## Worked example: mean nearest-neighbour distance and density of crystals of space group Amm2 that contain boron

For this exercise we calculated the mean nearest-neighbour distance and density of 8 crystals of space group Amm2 that contain boron with PBE, using CP2K 2026.2, and collected the results in the table. The column with the mean atomic mass comes straight from the formula, not from the calculations.

| crystal | mean nearest-neighbour distance (Å) | density (g/cm³) | mean atomic mass (u) |
|---|---|---|---|
| LiBC5 | 1.59 | 2.0 | 11.11 |
| Al2B2SbN3 | 1.68 | 3.4 | 29.92 |
| AlInB2P4 | 2.15 | 3.5 | 35.91 |
| FeNiB2 | 1.96 | 7.0 | 34.04 |
| CoNiB2 | 1.94 | 7.3 | 34.81 |
| Cr2WB3 | 2.00 | 9.7 | 53.38 |
| CrWB2 | 2.03 | 11.3 | 64.36 |
| Ta3W3B2P2 | 2.33 | 14.6 | 117.79 |

- No crystal in the table exceeds Ta3W3B2P2 in mean nearest-neighbour distance (2.33 Å), and none falls below LiBC5 (1.59 Å).
- Crystals with a larger mean nearest-neighbour distance mostly have a higher mean atomic mass as well, although this is a tendency rather than a strict rule.
- AlInB2P4 and Cr2WB3 go against this. The mean nearest-neighbour distance is larger for AlInB2P4 (2.15 Å) than for Cr2WB3 (2.00 Å), whereas the mean atomic mass of AlInB2P4, 35.91 u, is lower than that of Cr2WB3, 53.38 u.

One should expect PBE to give volumes slightly above the measured ones. The densities are then slightly too low.